**Crystals of space group Cmc2_1 and their volume per atom and shear modulus**

The volume per atom and shear modulus given here for 9 crystals of space group Cmc2_1 are calculated values, obtained with MACE-MPA-0+D3(BJ) in MACE 0.3.16. No calculation is involved in the mean atomic mass, which is given by the formula of each crystal.

```
crystal    volume per atom (Å³)  mean atomic mass (u)  shear modulus (GPa)
Si2N2O                   11.897                  20.0                 90.6
Hf2GeN2O3                13.181                  63.2                 67.1
Li2GeS3                  19.719                  30.4                 15.7
Li2SnS3                  21.264                  38.1                 15.5
RbNaS3                   26.931                  40.9                  9.1
In3As2P                  27.653                  87.5                 24.9
RbKS3                    28.570                  44.1                 10.0
In3SbAs2                 30.532                 102.7                 19.1
Li2AgI3                  32.383                  83.7                  3.8
```

Values of shear modulus extend from 3.8 GPa, calculated for Li2AgI3, up to 90.6 GPa, calculated for Si2N2O. As a rule, crystals whose volume per atom is larger have a lower shear modulus. An exception is formed by In3SbAs2 and RbNaS3: In3SbAs2 has the larger volume per atom (30.532 Å³ against 26.931 Å³), yet its shear modulus is higher (19.1 GPa against 9.1 GPa). Crystals that contain sulfur, 4 in number, average 12.6 GPa in shear modulus, while the remaining crystals average 41.1 GPa.